For 10 crystals of space group R3m, the table reports effective hole mass and band gap as obtained from calculations with PBE. These calculations were carried out in CP2K. The column of mean atomic masses is derived from the formulas, not from the calculations.

```
crystal,hole mass (mₑ),mean atomic mass (u),band gap (eV)
Al4BiAs3O12,1.49,36.7,3.34
Ca2TiSnO6,1.28,34.3,2.95
Sc4InN5,0.63,36.5,1.80
Si6SnC7,0.61,26.5,0.78
YSc2InN4,0.42,43.7,0.78
ZnS,0.39,48.7,2.01
MgZn2Cd2O5,0.31,46.0,0.31
AlGa2In2P5,0.22,55.1,0.81
AlGa6P7,0.22,47.3,1.59
Al5Bi2Sb3,0.08,91.8,0.45
```

Across the table, the effective hole mass is largest for Al4BiAs3O12 and smallest for Al5Bi2Sb3. The two values are 1.49 mₑ and 0.08 mₑ. Crystals with a higher mean atomic mass tend to have a smaller effective hole mass. One exception concerns Al4BiAs3O12 and Si6SnC7. Of the two, Al4BiAs3O12 has the higher mean atomic mass, at 36.7 u compared with 26.5 u. Its effective hole mass of 1.49 mₑ is nevertheless larger than the 0.61 mₑ found for Si6SnC7. With 36.7 u and 36.5 u, the mean atomic masses of Al4BiAs3O12 and Sc4InN5 are close. Their effective hole masses of 1.49 mₑ and 0.63 mₑ are not.